Here 16 crystals of space group C2/m are listed with density and mean nearest-neighbour distance. These values were calculated in CP2K 2026.2 with PBE. The mean atomic mass is taken from the formula, not from the calculations.

```
crystal     density (g/cm³)  mean nearest-neighbour distance (Å)  mean atomic mass (u)
Al4GeO8               3.853                                 1.81                 23.73
Si3C2                 3.029                                 1.89                 21.66
GaIn2Cu3O6            6.036                                 1.93                 48.83
Si3C                  2.685                                 1.96                 24.07
GeSn3O8               6.368                                 2.00                 46.40
TaMo3N2              11.034                                 2.12                 82.80
ZrTiN2                6.280                                 2.19                 41.78
Hf2WMoN4             13.189                                 2.21                 86.60
TaNb4C5               9.081                                 2.22                 61.26
TaNb5N6               9.260                                 2.22                 60.79
Sc2InN3               5.654                                 2.26                 41.13
Al3Pt                 7.333                                 2.58                 69.01
Ti2SiGe               5.260                                 2.62                 49.11
NbW2Mo               14.037                                 2.76                139.13
Ge2SnSe3              5.621                                 2.85                 83.48
Sn5SeS4               5.130                                 2.93                 80.08
```

Crystals with a higher mean atomic mass mostly have a higher density as well. The rule has exceptions. One exception is Sn5SeS4. Its mean atomic mass of 80.08 u exceeds the 46.40 u of GeSn3O8. Its density, 5.130 g/cm³, is nevertheless lower than the 6.368 g/cm³ of GeSn3O8. Sn5SeS4 has heavier atoms than GeSn3O8. Its density is nevertheless lower. The extra room per atom accounts for this, with 25.920 Å³ for Sn5SeS4 and 12.098 Å³ for GeSn3O8. Mass per atom divided by volume per atom gives the density. Ge2SnSe3 and TaNb5N6 form another exception. Ge2SnSe3 has the higher mean atomic mass of the two, at 83.48 u against 60.79 u. Its density, however, is lower than that of TaNb5N6, at 5.621 g/cm³ against 9.260 g/cm³. Ge2SnSe3 has the heavier atoms of the two. It is still the less dense one. Its atoms take up more room, at 24.662 Å³ per atom against 10.901 Å³ for TaNb5N6. Density is the mean atomic mass divided by the volume per atom, so this explains the difference. Crystals that contain molybdenum number 3. Their density averages 12.753 g/cm³. The rest average 5.815 g/cm³. At 14.037 g/cm³, NbW2Mo has the highest density in the table. At the other end stands Si3C, with 2.685 g/cm³.